# Gap between filled and empty levels and maximum atomic spin moment for a set of germanium-doped crystals

We used VASP 6.6.1 with mBJ to calculate the gap between filled and empty levels and maximum atomic spin moment of 11 germanium-doped crystals. The table shows the values. All structures were first relaxed with r2SCAN.

| crystal | crystal structure | defect | gap between filled and empty levels (eV) | max. spin moment of an atom (μB) |
|---|---|---|---|---|
| AlN | wurtzite | Ge-doped, cell of 36 atoms | 0.36 | 0.23 |
| ScAlO3 | R3c | Ge-doped, cell of 40 atoms | 0.86 | 0.46 |
| LiGaTe2 | I-42d | Ge-doped, cell of 40 atoms | 0.34 | 0.14 |
| BeSe | zinc blende | Ge-doped, cell of 54 atoms | 0.00 | 0.64 |
| Al5BN6 | R3 | Ge-doped, cell of 48 atoms | 0.91 | 0.26 |
| ScAl2BiO6 | R3 | Ge-doped, cell of 40 atoms | 1.43 | 0.44 |
| TaNb3Al4O16 | Immm | Ge-doped, cell of 24 atoms | 0.88 | 0.46 |
| BPO4 | I-4 | Ge-doped, cell of 30 atoms | 1.72 | 0.41 |
| Al3B5N8 | Cm | Ge-doped, cell of 32 atoms | 0.94 | 0.21 |
| Li3AlH6 | R-3 | Ge-doped, cell of 40 atoms | 0.38 | 0.29 |
| MgSnAsP | I2_12_12_1 | Ge-doped, cell of 32 atoms | 0.61 | 0.33 |

The gap between filled and empty levels is largest for Ge-doped BPO4 and smallest for Ge-doped BeSe. No clear relation between the maximum atomic spin moment and the gap between filled and empty levels is apparent in these data. The 4 crystals that contain oxygen have a mean gap between filled and empty levels of 1.22 eV. The others have a mean of 0.51 eV.